Computed density, formation energy and volume per atom for crystals of space group R-3m that contain carbon

The table below lists the density, formation energy and volume per atom of 15 crystals of space group R-3m that contain carbon, all calculated with PBEsol in VASP 6.6.1.

```
crystal   density (g/cm³)  formation energy (eV/atom)  volume per atom (Å³)
Tl2CS                10.1                       0.908                 18.64
SnC                   6.6                       0.788                 16.43
Si4C3                 3.2                       0.419                 10.90
ScMnC2                5.2                      -0.156                  9.86
LaNbC2                7.5                      -0.184                 14.25
Ta4CrC5              13.2                      -0.498                 10.49
Ta2C                 15.1                      -0.512                 13.73
Ti4C3                 4.4                      -0.542                 12.36
ThB2C                 9.1                      -0.559                 12.11
Hf2V2WC5             11.3                      -0.581                 10.36
Ta6NbC7              13.6                      -0.668                 10.97
ZrNbC2                7.3                      -0.813                 11.79
Zr4C3                 6.5                      -0.833                 14.58
Hf7CN6               13.9                      -1.861                 11.45
Zr5C2O3               7.2                      -1.941                 12.19
```

No clear trend links the formation energy to the volume per atom among the entries listed. The volume per atom ranges from 9.86 Å³ for ScMnC2 to 18.64 Å³ for Tl2CS.